Listed here are 15 crystals that contain indium together with their maximum zone-centre phonon frequency without LO shift and density, each obtained from a PET-MAD-S 1.6 calculation in UPET 0.3.1.

```
crystal       structure  max. phonon at Γ, no LO shift (cm⁻¹)  density (g/cm³)
NaInCl4            R-3m                                 322.4             3.22
CaLiIn2           F-43m                                 250.9             4.82
BeInAs         P6_3/mmc                                 588.5             5.19
Ba3Al2In2          Immm                                 301.9             4.50
InBN2              P3m1                                1157.7             6.05
LiInAsCl          P-6m2                                 297.1             3.53
AlIn4SbAs5P          Cm                                 433.1             5.04
InCuAsCl     I2_12_12_1                                 263.0             4.91
Sc3InB            Pm-3m                                 464.8             4.21
Al2InSb2As           Cm                                 334.6             4.68
In5As4N             R3m                                 518.4             5.76
Sc4InN5            C2/m                                 599.0             5.24
Y6AlInN8           C2/m                                 626.4             6.01
BeInN            P2_1/c                                1065.9             5.57
ScGaInN3           I4mm                                 679.9             6.71
```

The density is highest for ScGaInN3 and lowest for NaInCl4, with values of 6.71 g/cm³ and 3.22 g/cm³. Taken as a whole, the table shows a tendency for the density to be higher in crystals whose maximum zone-centre phonon frequency without LO shift is higher.

NaInCl4 goes against this trend. Its maximum zone-centre phonon frequency without LO shift is higher than that of CaLiIn2, 322.4 cm⁻¹ against 250.9 cm⁻¹. Yet its density is lower, 3.22 g/cm³ against 4.82 g/cm³. A further case of this kind is Sc3InB compared with InCuAsCl. Although Sc3InB has the higher maximum zone-centre phonon frequency without LO shift of the two, at 464.8 cm⁻¹ against 263.0 cm⁻¹, its density is lower, at 4.21 g/cm³ against 4.91 g/cm³. The 6 crystals that contain nitrogen have a mean density of 5.89 g/cm³, and the others one of 4.46 g/cm³.